Using r2SCAN+D3(BJ) in GPAW, we obtained the band gap and effective hole mass of 10 crystals of two elements. The table shows them. All geometries had been optimized with PBE+D3(BJ) before this work.

```
crystal          band gap (eV)  hole mass (mₑ)
Bi2Se3 (R-3m)            0.396             0.1
Bi2Te3 (R-3m)            0.456             0.1
GaTe (P-6m2)             0.484             0.2
SiC (P6_3/mmc)           1.195             0.6
GaSe (P6_3/mmc)          1.326             0.3
GaS (R3m)                1.806             0.4
GaS (P6_3/mmc)           1.827             0.4
GaS (P-6m2)              1.833             0.4
BrF3 (Cmc2_1)            2.505             2.1
BeBr2 (Ibam)             5.941             2.5
```

For the 5 crystals that contain gallium, the effective hole mass averages 0.3 mₑ. The remaining crystals average 1.1 mₑ. In most cases, a larger band gap goes with a larger effective hole mass. Compare GaS (R3m) with SiC. The band gap of GaS (R3m) is larger, at 1.806 eV against 1.195 eV. But its effective hole mass is smaller, at 0.4 mₑ against 0.6 mₑ.